Elastic constant C11 and formation energy in crystals that contain iron from calculations

For 16 crystals that contain iron, the elastic constant C11 and formation energy were calculated with PET-OMat-S. The calculations were done in UPET. The table shows the results.

| crystal | C11 (GPa) | formation energy (eV/atom) |
|---|---|---|
| In2Fe3 (R-3m) | 155 | 0.109 |
| FeSn (CsCl type) | 242 | 0.287 |
| AlFe2Co3 (P4/mmm) | 236 | -0.235 |
| FeCo2Pt4 (R-3m) | 350 | -0.081 |
| MnInFeCo (F-43m) | 80 | 0.163 |
| FeNi7Pt6 (P4/mmm) | 165 | -0.040 |
| GaFe3 (Fm-3m) | 105 | -0.084 |
| FeCo2SnB (P4/mmm) | 366 | -0.082 |
| Fe2Co4AgSi (R-3m) | 319 | -0.053 |
| Cr3Fe3Pb2 (P-6m2) | 162 | 0.481 |
| TiFePdSi2 (I-4m2) | 205 | -0.462 |
| Hf3Fe8W (P3m1) | 204 | -0.210 |
| MnFeSe2 (P-3m1) | 163 | -0.241 |
| V3Ga2Fe3N2 (P-4m2) | 304 | -0.443 |
| Fe2SiGe (P-6m2) | 298 | -0.235 |
| Ti3FeSi4 (R3) | 210 | -0.476 |

The table spans values of the elastic constant C11 from 80 GPa to 366 GPa. The top value is found for FeCo2SnB. The bottom value is found for MnInFeCo. There is no obvious pattern linking the formation energy to the elastic constant C11 in these data.